### Crystals of three elements: density and mean nearest-neighbour distance

For this report, 10 crystals of three elements were studied. Their density and mean nearest-neighbour distance, as calculated with r2SCAN in VASP 6.6.1, are shown in the table. It should be said that the mean atomic mass is taken from the formula and not from the calculations.

```
crystal    structure  density (g/cm³)  mean atomic mass (u)  mean nearest-neighbour distance (Å)
TiSi7C8         P3m1              3.3                    21                                1.894
Si4Ge7Sn3        R3m              4.7                    70                                2.451
LiNbSe3         C2/m              4.9                    67                                2.597
Ba2SO          P-3m1              5.2                    81                                2.901
InAgSe2          R3m              5.6                    95                                2.582
Zr6AlSn         Pm-3              6.6                    87                                2.847
CdHg3Se4         R3m              7.2                   129                                2.673
Li2Ta4O11       R-3c              7.4                    54                                1.972
Mg2Hg3O5        Imm2              8.3                    73                                2.029
AgSiPb      P6_3/mmc              8.7                   114                                2.921
```

When the crystals are compared, those with a higher mean atomic mass usually also show a larger mean nearest-neighbour distance, though there may be exceptions. InAgSe2 departs from this tendency: its mean atomic mass is higher than that of Ba2SO (95 u against 81 u), yet its mean nearest-neighbour distance is smaller (2.582 Å against 2.901 Å). Likewise, Mg2Hg3O5 does not follow the pattern when it is compared with LiNbSe3. With 73 u for Mg2Hg3O5 and 67 u for LiNbSe3, Mg2Hg3O5 has the higher mean atomic mass, but its mean nearest-neighbour distance is smaller (2.029 Å against 2.597 Å). The largest mean nearest-neighbour distance is found for AgSiPb and the smallest for TiSi7C8, with values of 2.921 Å and 1.894 Å.